Below are 9 point defects in crystals that contain indium with their maximum gap near the Fermi level and maximum atomic spin moment. All values were calculated with HSE03 using VASP. The crystal structures had been relaxed beforehand with r2SCAN.

| crystal | crystal structure | defect | max. gap near the Fermi level (eV) | max. spin moment of an atom (μB) |
|---|---|---|---|---|
| Sc2InN3 | P-3m1 | In vacancy, cell of 47 atoms | 1.7 | 0.1 |
| ScInN2 | Amm2 | Sc vacancy (site 2 of 3), cell of 23 atoms | 1.1 | 0.4 |
| InCuO2 | R-3m | Cu-on-In antisite, cell of 28 atoms | 0.9 | 0.9 |
| Al2InSbAs2 | Imm2 | Pb-doped, cell of 30 atoms | 0.2 | 0.1 |
| In2AsP | P3m1 | As vacancy, cell of 35 atoms | 0.6 | 0.0 |
| ScIn3O6 | R3 | Ca-doped, cell of 40 atoms | 3.1 | 0.1 |
| GaInSe2 | – | Ga vacancy, sheet, cell of 47 atoms | 1.5 | 0.1 |
| AlIn2N3 | Cm | In vacancy (site 3 of 4), cell of 35 atoms | 0.4 | 0.5 |
| Sc2GaIn2N5 | Cm | C-doped, cell of 30 atoms | 1.6 | 0.3 |

Values of maximum atomic spin moment range from 0.0 μB for the As vacancy in In2AsP to 0.9 μB for the Cu-on-In antisite in InCuO2. In this table the maximum atomic spin moment and the maximum gap near the Fermi level show no clear relation.